# Table of density, volume per atom and band gap, crystals of space group C2/c that contain carbon

The table below lists density, volume per atom and band gap for 12 crystals of space group C2/c that contain carbon, calculated with r2SCAN in VASP. The average atomic mass column is taken from the chemical formula, not computed.

```
crystal	density (g/cm³)	volume per atom (Å³)	mean atomic mass (u)	band gap (eV)
SrTe2C2N2	3.885	24.108	56.41	2.7
SrSe2C2N2	3.381	20.879	42.51	3.7
SrC2S2N2	2.519	19.193	29.11	4.2
CaC2	2.196	16.156	21.37	2.3
K2CO3	2.466	15.510	23.03	4.6
CsLuC2O6	4.666	15.227	42.79	5.0
Hf4CN3	13.592	11.729	96.00	0.0
ZrTa2C3	11.573	11.697	81.53	0.0
Ta3WC4	14.658	10.971	96.84	0.0
Ta2VC3	11.783	10.543	74.81	0.0
Ti3CN2	5.223	9.730	30.60	0.0
CO2	3.173	7.678	14.67	7.7
```

The 3 crystals that contain oxygen have a mean band gap of 5.8 eV, the rest a mean of 1.4 eV. Sorting by band gap roughly reverses the order by density, with a larger band gap usually meaning a lower density. The tendency breaks for CsLuC2O6 and CaC2. Although the band gap of CsLuC2O6 (5.0 eV) is larger than that of CaC2 (2.3 eV), the density of CsLuC2O6 (4.666 g/cm³) is higher than that of CaC2 (2.196 g/cm³).